## Table of minimum direct gap, effective electron mass, volume per atom and density for crystals of three elements

The table below gives minimum direct gap, effective electron mass, volume per atom and density for 10 crystals of three elements, all calculated with PBE+D3(BJ) using VASP 6.6.1.

```
crystal   structure  minimum direct gap (eV)  electron mass (mₑ)  volume per atom (Å³)  density (g/cm³)
GaIn3S6          R3                     0.63                0.07                 21.10             4.77
CuTe2I       P2_1/c                     0.73                0.50                 29.47             6.28
Mo2Te3Se       P3m1                     0.92                0.47                 22.96             7.88
Na2HgO2      I4/mmm                     1.85                0.55                 15.39             6.01
La2SeS2       P-3m1                     1.95                0.78                 37.03             3.78
AlBN2            R3                     2.13                0.49                 10.78             2.53
AlBN2         P-3m1                     2.13                0.85                 12.24             2.23
Al2SeS       P6_3mc                     2.35                0.49                 22.95             2.98
NaLiH2       P4/mmm                     4.01                0.46                 10.55             1.26
BPO4           I222                     6.26                0.59                 11.69             2.50
```

Where the density is higher, the volume per atom is usually larger too. One case against the trend: for Mo2Te3Se the density is 7.88 g/cm³ and the volume per atom is 22.96 Å³, for La2SeS2 the density is 3.78 g/cm³ and the volume per atom is 37.03 Å³. The higher density here comes with the smaller volume per atom. I use the relation density = mean atomic mass / volume per atom throughout. In u and Å³, the result times 1.6605 is the density in g/cm³.